## Results for crystals of two elements: mean nearest-neighbour distance, formation energy and density

This table covers 15 crystals of two elements. For each it gives mean nearest-neighbour distance, formation energy and density, as calculated with PET-OMat-S using UPET 0.3.1.

```
crystal	mean nearest-neighbour distance (Å)	formation energy (eV/atom)	density (g/cm³)
TaP (P-62m)	2.4351	-0.30	9.8
CdSb2 (Pna2_1)	2.8523	0.01	5.3
NiAs (P6_3/mmc)	2.3394	-0.04	6.5
Cu3Ru (Cmmm)	2.4776	0.17	9.7
Rb3As (P6_3/mmc)	3.5741	-0.26	3.0
Au7W (Im-3m)	2.8495	0.36	18.2
CuPd3 (I4/mmm)	2.7150	-0.07	10.9
Ti2Co (CdI2 type)	2.5499	-0.03	5.8
AgAu (Fd-3m)	2.9325	-0.05	14.2
LiHg (WC type)	2.8811	-0.27	8.4
Ge3Sb4 (P6_3/m)	2.7453	0.25	4.9
Ni2W3 (Immm)	2.6231	0.15	15.7
AgTe3 (Im-3m)	3.0655	0.00	7.1
Al7Ag (P-6m2)	2.8515	0.02	3.7
BaZn2 (Imma)	2.8936	-0.20	5.2
```

The formation energy ranges from -0.30 eV/atom for TaP to 0.36 eV/atom for Au7W. In this table, the mean nearest-neighbour distance does not clearly track the formation energy. The mean nearest-neighbour distance of CuPd3 (2.7150 Å) is close to that of Ge3Sb4 (2.7453 Å). The formation energy, though, is -0.07 eV/atom for CuPd3 and 0.25 eV/atom for Ge3Sb4.